# Distance to the site's neighbours, change in volume per atom and substitution energy across point defects in crystals that contain copper

For 7 point defects in crystals that contain copper, the distance to the site's neighbours, change in volume per atom and substitution energy were calculated with PET-OMAD-S, using UPET. The results are collected in the table that follows.

| crystal | crystal structure | defect | mean distance to neighbours (Å) | change in volume (%) | substitution energy (eV) |
|---|---|---|---|---|---|
| ZnCu2GeSe4 | I-4 | Pt-doped, cell of 32 atoms | 2.4368 | 0.9 | 1.1 |
| ZnCu2GeTe4 | I-4 | Ga-doped, cell of 32 atoms | 2.6563 | 0.7 | 0.3 |
| Ba2CuHgO4 | P4/mmm | La-doped, cell of 32 atoms | 2.6696 | -0.2 | 0.2 |
| Cu3SbSe4 | Pmn2_1 | Te-doped, cell of 32 atoms | 2.5997 | 1.4 | 0.4 |
| InCuSe2 | I-42d | Y-doped, cell of 32 atoms | 2.7104 | 0.9 | -2.3 |
| Cu2ZnSnS4 | I-4 | Cd-doped, cell of 32 atoms | 2.4990 | 1.6 | 0.5 |
| CuS2 | Pa-3 | Br-doped, cell of 24 atoms | 2.2980 | 1.9 | 0.8 |

The spread in distance to the site's neighbours is bounded by Br-doped CuS2, at 2.2980 Å, and Y-doped InCuSe2, at 2.7104 Å. A larger distance to the site's neighbours usually goes along with a lower substitution energy, although the pattern is not strict. The tendency does not hold everywhere. For Pt-doped ZnCu2GeSe4, the distance to the site's neighbours is 2.4368 Å, above the 2.2980 Å of Br-doped CuS2, but the substitution energy of Pt-doped ZnCu2GeSe4, 1.1 eV, is higher than that of Br-doped CuS2, 0.8 eV.

The defects considered here are neutral, and their energies refer to atoms exchanged with the pure elements.